**Calculated band gaps for crystals of space group P2/m**

For 16 crystals of space group P2/m, band gaps were calculated with HSE06@PBE, using GPAW 26.7.0. The table gives the results. All crystals were relaxed with PBE+D3(BJ) first. The mean atomic mass is not a calculated result. It follows from the formula.

| crystal | mean atomic mass (u) | band gap (eV) |
|---|---|---|
| InAgI4 | 122 | 1.31 |
| TaPBr8 | 85 | 1.01 |
| Bi2SeS2 | 112 | 0.75 |
| PtSnSe2S2 | 89 | 0.75 |
| Sb2TeSeS | 96 | 0.75 |
| BiSbTeS2 | 104 | 1.30 |
| Hf3PtS8 | 82 | 1.62 |
| TaAsBr8 | 90 | 1.24 |
| ZrSeS | 67 | 1.05 |
| CaZnCl4 | 41 | 5.16 |
| LiGaH4O4 | 14 | 5.09 |
| TaBiBr8 | 103 | 1.50 |
| MgCdCl4 | 46 | 5.16 |
| YAgH4O4 | 26 | 3.34 |
| AgSbH4O4 | 30 | 1.98 |
| BiSbTeSe2 | 123 | 0.69 |

Band gap and mean atomic mass tend to move in opposite directions. A larger band gap usually comes with a lower mean atomic mass. InAgI4 and PtSnSe2S2 go against this. InAgI4 has the larger band gap (1.31 eV against 0.75 eV), yet its mean atomic mass is higher: 122 u against 89 u. Likewise, TaBiBr8 does not follow the rule when set against TaPBr8. Its band gap is larger (1.50 eV against 1.01 eV), but its mean atomic mass is higher (103 u against 85 u). Mean band gap: 0.80 eV for the 5 crystals that contain selenium, 2.61 eV for the others.